The table below lists the formation energy and mean nearest-neighbour distance of 7 crystals that contain tantalum, all calculated with LDA in SIESTA 5.4.2.

| crystal | structure | formation energy (eV/atom) | mean nearest-neighbour distance (Å) |
|---|---|---|---|
| TaGe2Sb | P3m1 | 0.3754 | 2.65 |
| Rb3TaO8 | I-42m | −1.8687 | 1.84 |
| TaWSn2S8 | P3m1 | −0.6653 | 2.51 |
| TaPO4 | Cmmm | −2.5193 | 1.76 |
| Ta2WB6 | R-3m | −0.5658 | 1.96 |
| TaNbW2TeSe7 | Cm | −0.6422 | 2.56 |
| HfTa2WC4 | R3m | −0.6390 | 2.20 |

The highest formation energy belongs to TaGe2Sb and the lowest formation energy to TaPO4, with 0.3754 eV/atom and −2.5193 eV/atom respectively. There is a general tendency for a larger mean nearest-neighbour distance to come with a higher formation energy, with some exceptions. Compare Ta2WB6 with TaWSn2S8: the formation energy is higher for Ta2WB6 (−0.5658 eV/atom against −0.6653 eV/atom), while the mean nearest-neighbour distance is smaller (1.96 Å against 2.51 Å).